# Data on crystals that contain gallium: density of states near the Fermi level, formation energy and volume per atom

The table below lists the density of states near the Fermi level, formation energy and volume per atom of 9 crystals that contain gallium, all calculated with PBEsol in VASP 6.6.1.

| crystal | structure | DOS within 0.2 eV of the Fermi level (states/eV per atom) | formation energy (eV/atom) | volume per atom (Å³) |
|---|---|---|---|---|
| Ga2SbP3 | I-4m2 | 0.440 | 0.0046 | 22.954 |
| Ga2In3Pt3 | Pmm2 | 0.335 | -0.2620 | 19.382 |
| Al3Ga2As3N2 | Cm | 0.055 | -0.4232 | 17.239 |
| CrGa4 | Immm | 0.302 | 0.1423 | 16.600 |
| Ga4N | Pm-3m | 0.482 | 0.3600 | 15.750 |
| TiGa5Cu2 | I4/mmm | 0.294 | -0.2187 | 14.184 |
| Ga4AsN3 | Cm | 0.082 | -0.2509 | 13.841 |
| Ga5AsN4 | R3m | 0.176 | -0.3418 | 13.217 |
| GaFe2Ir | Heusler | 1.128 | -0.0060 | 12.585 |

The formation energy and the density of states near the Fermi level tend to rise together: where the formation energy is higher, the density of states near the Fermi level is mostly higher too. This is not without exceptions. CrGa4, whose formation energy of 0.1423 eV/atom is higher than that of GaFe2Ir (-0.0060 eV/atom), has a density of states near the Fermi level of 0.302 states/eV per atom, which is lower than the 1.128 states/eV per atom of GaFe2Ir. The comparison of TiGa5Cu2 with Ga2In3Pt3 yields an exception too, because the formation energy of TiGa5Cu2 is higher (-0.2187 eV/atom against -0.2620 eV/atom) and yet its density of states near the Fermi level is lower, 0.294 states/eV per atom as opposed to 0.335 states/eV per atom for Ga2In3Pt3.